For 12 crystals of four elements, the minimum direct gaps were calculated at the PBEsol+D3(BJ) level using VASP. The results are collected in the following table. Structural relaxation was carried out separately, with PBEsol, prior to these calculations. The mean atomic mass follows from the formula alone and is not computed.

| crystal | mean atomic mass (u) | minimum direct gap (eV) |
|---|---|---|
| CsHSO4 (P2_1/c) | 33 | 5.630 |
| MgGa2GeN4 (I-4) | 37 | 1.955 |
| Ca3BiPO8 (R3m) | 38 | 1.513 |
| AgBi2S3Cl (P2_1/m) | 94 | 1.183 |
| Cs2SnPbI6 (P4/m) | 135 | 0.738 |
| Cs2SnPbBr6 (P4/m) | 107 | 0.958 |
| NaLiCu2Se2 (Immm) | 52 | 0.806 |
| Na2Li2TeSe (R3m) | 44 | 2.071 |
| Al3InSb3As (R3m) | 79 | 0.688 |
| CsKGe2Cl6 (P4/mmm) | 53 | 0.490 |
| Na2In2GeS6 (Cc) | 49 | 2.271 |
| Ca3SbPO8 (R3m) | 31 | 3.199 |

Reading down the minimum direct gap column, the largest value is that of CsHSO4, 5.630 eV, and the smallest value is that of CsKGe2Cl6, 0.490 eV. In general, the larger the minimum direct gap, the lower the mean atomic mass, although the trend is not strict. Compare Cs2SnPbBr6 and CsKGe2Cl6: the minimum direct gap is 0.958 eV for Cs2SnPbBr6 and 0.490 eV for CsKGe2Cl6, so Cs2SnPbBr6 has the larger minimum direct gap. Its mean atomic mass, however, is higher: 107 u against 53 u. Split the table into the 3 crystals that contain oxygen and the rest. The mean minimum direct gap is 3.447 eV for the first group and 1.240 eV for the second.